The table lists the volume per atom, formation energy, minimum optical phonon frequency and maximum zone-centre phonon frequency without LO shift of 19 crystals of space group P4mm that contain silicon, calculated with PET-OMat-S in UPET.

```
crystal     volume per atom (Å³)  formation energy (eV/atom)  min. optical phonon at Γ (cm⁻¹)  max. phonon at Γ, no LO shift (cm⁻¹)
SrIn2Si2                    30.5                      0.0146                               60                                283.72
Pd2SiGe                     15.3                     -0.4272                              100                                286.69
PdPtSiGe                    15.6                     -0.4329                               93                                308.70
Na2Al2SiPb                  24.0                     -0.0531                               64                                309.46
TaNi2Si                     12.8                     -0.3021                              112                                322.40
Na2Al2SiAs                  21.9                     -0.2126                              104                                326.95
Sc2V2SiGe                   16.9                     -0.6307                              133                                336.47
NiPdSiGe                    13.9                     -0.3256                              129                                344.77
Hf2V2SiGe                   16.3                     -0.6682                              103                                363.59
CoNi2RuSi8                  13.6                     -0.3782                               94                                372.97
Ti2V2SiGe                   14.9                     -0.6153                              136                                378.81
NiRuSi2                     12.5                     -0.4776                              153                                386.13
CoPtSi2                     13.1                     -0.4855                              127                                389.20
PtIr3Si4                    14.3                     -0.5207                               60                                390.20
NiPtSi2                     13.3                     -0.4832                              119                                393.17
NiIrSi2                     12.9                     -0.4849                              131                                394.34
Ni2Ru2SiGe                  12.9                     -0.2439                              114                                401.93
Ni2Ir2SiGe                  13.1                     -0.3247                               87                                434.96
Hf2MoSiN4                   10.9                     -0.9099                             -374                                720.38
```

Sorting by minimum optical phonon frequency gives no recognisable order in volume per atom. The highest minimum optical phonon frequency in the table belongs to NiRuSi2 (153 cm⁻¹), the lowest to Hf2MoSiN4 (-374 cm⁻¹). A negative value in the phonon column marks an imaginary frequency. The structure in this form is therefore not stable.